The following table contains volume per atom and density for 9 crystals that contain tin. The values were calculated with UPET at the PET-OMAD-S level.

| crystal | structure | volume per atom (Å³) | density (g/cm³) |
|---|---|---|---|
| Si3GeSnC3 | Pm | 13.91 | 4.652 |
| SiGe10Sn | Pm | 23.43 | 5.156 |
| SiGe4SnN8 | Pm | 12.55 | 5.192 |
| ZnSnSe2 | P4/mmm | 22.36 | 6.351 |
| HfSn3Se8 | I-42m | 24.84 | 6.498 |
| Ni3Sn2Sb2 | C2/m | 17.75 | 8.780 |
| Ni4GeSn | P-6m2 | 12.47 | 9.454 |
| NiCu2Sn | Amm2 | 13.26 | 9.532 |
| SnPb | CsCl type | 27.96 | 9.677 |

No systematic connection is found between the density and the volume per atom of the crystals listed. The density of a crystal equals its mean atomic mass over its volume per atom. If the mass is expressed in u and the volume in Å³, multiplication by 1.6605 yields the density in g/cm³. The largest volume per atom in the table is found for SnPb (27.96 Å³), the smallest for Ni4GeSn (12.47 Å³).